Below are band gap, ionisation energy, mean nearest-neighbour distance and electron affinity of 10 films with (010) faces. The values come from LDA calculations run in the unnamed code.

| crystal | crystal structure | film | band gap (eV) | ionisation energy (eV) | mean nearest-neighbour distance (Å) | electron affinity (eV) |
|---|---|---|---|---|---|---|
| La3LuO6(010) | Cm | 7.7 Å | 2.82 | 4.362 | 2.2104 | 1.54 |
| La2YScO6(010) | Cm | 5.6 Å | 2.59 | 4.165 | 2.1281 | 1.58 |
| YSc2In2N5(010) | Imm2 | 6.9 Å | 0.84 | 4.217 | 2.2399 | 3.38 |
| LuTaO4(010) | Pc | 5.0 Å | 3.96 | 7.759 | 1.9353 | 3.80 |
| Zn2CdHg2Te5(010) | Cm | 6.6 Å | 1.20 | 5.215 | 2.6367 | 4.01 |
| Mg2CdHg2Te3S2(010) | Cm | 6.5 Å | 1.59 | 5.695 | 2.5567 | 4.11 |
| ZnCd2Te2Se(010) | Imm2 | 6.5 Å | 1.07 | 5.286 | 2.5881 | 4.22 |
| Cd2HgSeS2(010) | Cm | 8.3 Å | 1.14 | 5.886 | 2.4665 | 4.74 |
| ZrTi3O8(010) | Cmmm | 9.8 Å | 1.55 | 7.332 | 1.8928 | 5.79 |
| SnSiO4(010) | Cmmm | 6.4 Å | 1.79 | 7.815 | 1.8312 | 6.02 |

At the top of the ionisation energy range is SnSiO4(010) with 7.815 eV. At the bottom is La2YScO6(010) with 4.165 eV. As a rule, the ionisation energy is higher in crystals whose electron affinity is larger. ZnCd2Te2Se(010) and LuTaO4(010) go against this tendency. ZnCd2Te2Se(010) has the larger electron affinity (4.22 eV against 3.80 eV), yet its ionisation energy is lower: 5.286 eV against 7.759 eV.